Using VASP 6.6.1 with PBEsol, we computed the mean nearest-neighbour distance, density, lattice parameter b and formation energy of 9 crystals of space group C222_1 that contain arsenic, and the table reports the results.

| crystal | mean nearest-neighbour distance (Å) | density (g/cm³) | b (Å) | formation energy (eV/atom) |
|---|---|---|---|---|
| Ga2InAs3 | 2.4839 | 5.431 | 17.3700 | -0.264 |
| Ga3SbAs2 | 2.4874 | 5.425 | 17.3946 | -0.233 |
| In3As2P | 2.5818 | 5.330 | 18.0371 | -0.195 |
| Ga2AgAsSeS | 2.3921 | 5.292 | 17.6719 | -0.386 |
| LaAs3O9 | 1.7421 | 4.171 | 11.7171 | -1.720 |
| AlGa2AsP2 | 2.3758 | 3.994 | 16.5566 | -0.416 |
| Al3SbAs2 | 2.4987 | 3.918 | 17.4822 | -0.307 |
| Al3SbAsP | 2.4504 | 3.559 | 17.2875 | -0.331 |
| Al3AsP2 | 2.3848 | 2.838 | 16.6103 | -0.524 |

Crystals with a larger mean nearest-neighbour distance tend to have a larger lattice parameter b as well, although the trend is not strict. Ga2InAs3 runs against this trend. Its mean nearest-neighbour distance is larger than that of Ga2AgAsSeS (2.4839 Å against 2.3921 Å), yet its lattice parameter b is smaller (17.3700 Å against 17.6719 Å).